Calculations with PBE, performed in VASP 6.6.1, provide the ionisation energy, minimum direct gap and surface energy of 15 films with (010) faces, which are shown in the table.

```
crystal           crystal structure    film  ionisation energy (eV)  minimum direct gap (eV)  surface energy (J/m²)
Al4SbAsP2(010)                   Cm   6.1 Å                     5.3                    0.213                  0.711
Mg3SnPb2Se6(010)               C2/m  18.5 Å                     4.1                    0.409                  0.402
LiSbSe2(010)                     Cm  11.4 Å                     5.0                    0.649                  0.120
TaNO(010)                    P2_1/c  10.1 Å                     3.2                    0.654                  2.962
ZnHg2Te3(010)                  Imm2   6.9 Å                     5.1                    0.945                  0.136
Ga3AsP2(010)                   Imm2  17.8 Å                     5.1                    1.210                  0.740
Sb4Te3Se3(010)                 C2/m   4.2 Å                     5.1                    1.572                  0.112
ScInN2(010)                    Pmmn   6.9 Å                     4.2                    1.628                  0.880
HfSnO4(010)                    Cmmm  13.8 Å                     7.3                    1.766                  1.076
TaVO5(010)                   P2_1/m   7.5 Å                     6.7                    1.771                  0.476
TaNbO5(010)                      Cm   9.6 Å                     6.2                    2.154                  0.710
SiGeO4(010)                      Pc  14.3 Å                     8.0                    2.829                  1.379
YTaPb2O6(010)                  Amm2  12.4 Å                     5.7                    2.931                  0.548
CsPbBr3(010)                   Pnma   9.3 Å                     6.0                    3.292                  0.131
TaGaO4(010)                  Pmc2_1   5.0 Å                     7.9                    3.326                  0.281
```

The surface energy ranges from 0.112 J/m² for Sb4Te3Se3(010) to 2.962 J/m² for TaNO(010). Knowing the surface energy of a crystal in this table does not allow a reliable guess at its ionisation energy.